This table gives the minimum direct gap, electron affinity and ionisation energy of 9 films that contain oxygen as calculated with PBE in SIESTA. The structures used here had been relaxed beforehand with a different method, r2SCAN.

```
crystal	crystal structure	film	minimum direct gap (eV)	electron affinity (eV)	ionisation energy (eV)
Ba2TaBiO6(010)	C2/m	6.1 Å	3.1	1.773	4.9
MgO(110)	zinc blende	11.4 Å	3.2	2.268	5.2
KNO3(11-20)	R3m	8.3 Å	3.0	2.791	5.8
Ca2PbO4(010)	Pbam	9.7 Å	1.9	3.139	4.8
MoPbO4(001)	I4_1/a	6.0 Å	3.2	3.809	6.9
MgZn3Cd2O6(10-10)	P31m	5.1 Å	1.5	4.054	5.6
LaTaSiGeO8(100)	I-4m2	6.9 Å	3.0	4.057	7.0
GeO2(110)	rutile	15.6 Å	1.5	6.155	7.6
ZrGeO4(100)	Cmmm	9.8 Å	0.5	6.898	7.4
```

The ionisation energy spans from 4.8 eV for Ca2PbO4(010) to 7.6 eV for GeO2(110). The electron affinity and the ionisation energy move mostly in the same direction: a larger electron affinity usually goes with a higher ionisation energy. Ca2PbO4(010) and MgO(110) go against this tendency: Ca2PbO4(010) has the larger electron affinity (3.139 eV against 2.268 eV), yet its ionisation energy is lower, 4.8 eV against 5.2 eV. MgZn3Cd2O6(10-10) and LaTaSiGeO8(100) have nearly the same electron affinity, 4.054 eV and 4.057 eV, but clearly different ionisation energy: 5.6 eV against 7.0 eV. Averaged over the 3 crystals that contain germanium, the ionisation energy is 7.3 eV, and over the remaining ones it is 5.5 eV.